The following table contains maximum gap near the Fermi level and maximum atomic spin moment for 12 point defects in crystals that contain oxygen. The values were calculated with VASP 6.6.1 at the HSE06 level. The geometries used here had been relaxed with PBE.

\begin{tabular}{lrrrr}
\hline
crystal & crystal structure & defect & max. gap near the Fermi level (eV) & max. spin moment of an atom (μB) \\
\hline
Rb2Sn2O3 & R-3m & Rb vacancy (site 2 of 2), cell of 27 atoms & 1.8 & 0.063 \\
Zn2Al3GaO8 & R-3m & Zn-on-Al antisite, cell of 28 atoms & 3.8 & 0.174 \\
YNbSi2O8 & I-4 & In-doped, cell of 24 atoms & 3.1 & 0.237 \\
LiCuO & C2/m & Cu vacancy (5-fold site), cell of 23 atoms & 1.9 & 0.243 \\
NaLiCl2O8 & Amm2 & Te-doped, cell of 24 atoms & 4.0 & 0.270 \\
SiO2 & P3\_221 & 11.1\% Al & 6.5 & 0.309 \\
ZrHf2TiO8 & P-42m & Hf vacancy, cell of 23 atoms & 3.0 & 0.378 \\
SrSb2O6 & P-31m & Sb vacancy, cell of 26 atoms & 1.4 & 0.657 \\
TiV2MoO10 & P4mm & 10\% Cl & 1.6 & 0.764 \\
MgV2O6 & C2/m & V vacancy, cell of 26 atoms & 2.7 & 0.846 \\
Cu2O & Pn-3m & Mn-doped, cell of 48 atoms & 1.2 & 4.240 \\
GdH3O3 & P6\_3/m & O vacancy, cell of 27 atoms & 4.9 & 6.854 \\
\hline
\end{tabular}

The maximum gap near the Fermi level ranges from 1.2 eV for Mn-doped Cu2O to 6.5 eV for SiO2 with 11.1% Al. No systematic connection is found between the maximum gap near the Fermi level and the maximum atomic spin moment of the crystals listed.